Below are calculated values of the density of states near the Fermi level and work function for 7 single layers, obtained with PBE+rVV10L in VASP. The crystal structures had been relaxed beforehand with PBE+D3(BJ).

| crystal | DOS within 0.2 eV of the Fermi level (states/eV per atom) | work function (eV) |
|---|---|---|
| TaS2 | 0.741 | 5.93 |
| NbMoSe4 | 0.694 | 5.50 |
| VWS4 | 0.513 | 5.86 |
| NbWS4 | 0.462 | 5.90 |
| TaWS4 | 0.430 | 5.83 |
| HgSiSeC | 0.425 | 4.08 |
| ZrTe2 | 0.342 | 4.88 |

The density of states near the Fermi level is highest for TaS2 (0.741 states/eV per atom) and lowest for ZrTe2 (0.342 states/eV per atom). As a rule, though not in every case, the crystals with a larger work function are also those with a higher density of states near the Fermi level. NbWS4 and NbMoSe4 go against this tendency: with a work function of 5.90 eV, NbWS4 exceeds NbMoSe4 (5.50 eV) in this respect, yet its density of states near the Fermi level, 0.462 states/eV per atom, is lower than that of NbMoSe4, 0.694 states/eV per atom. TaS2 and NbWS4 differ little in work function, at 5.93 eV and 5.90 eV, but clearly in density of states near the Fermi level, at 0.741 states/eV per atom and 0.462 states/eV per atom.